The table lists the electron affinity and ionisation energy of 12 films that contain germanium, as calculated with LDA in VASP. All calculations use crystal structures that had previously been relaxed with PBEsol.

| crystal | crystal structure | film | electron affinity (eV) | ionisation energy (eV) |
|---|---|---|---|---|
| Sr2Ca2SiGe(100) | Pmn2_1 | 7.4 Å | 3.189 | 3.2 |
| Si2Ge(100) | C2/m | 17.5 Å, H-capped | 3.957 | 4.6 |
| GeSn(100) | Pmma | 8.6 Å, H-capped | 4.005 | 4.6 |
| Ge3TeSeS(11-20) | P3m1 | 7.9 Å | 4.295 | 5.0 |
| GeTe(11-20) | R3m | 16.6 Å | 4.330 | 4.9 |
| GeSnTeS(11-20) | R3m | 6.2 Å | 4.373 | 4.7 |
| GeSn2C(100) | Pmn2_1 | 7.8 Å | 4.377 | 4.7 |
| Si2GeC(100) | Pmn2_1 | 9.7 Å | 4.757 | 5.1 |
| GeSe2(110) | I-42d | 8.1 Å | 4.793 | 6.2 |
| Ge2SiN4(010) | P2_1/m | 6.0 Å | 5.042 | 6.5 |
| SiGeO4(110) | I4_1md | 6.5 Å | 5.931 | 8.8 |
| GeO2(0001) | P3_221 | 5.7 Å | 6.435 | 8.4 |

The ionisation energy is highest for SiGeO4(110), at 8.8 eV, and lowest for Sr2Ca2SiGe(100), at 3.2 eV. On the whole, a larger electron affinity goes together with a higher ionisation energy in this table. The tendency does not hold for every pair. For GeSn2C(100), the electron affinity is larger than for Ge3TeSeS(11-20) (4.377 eV and 4.295 eV), but the ionisation energy is lower (4.7 eV and 5.0 eV).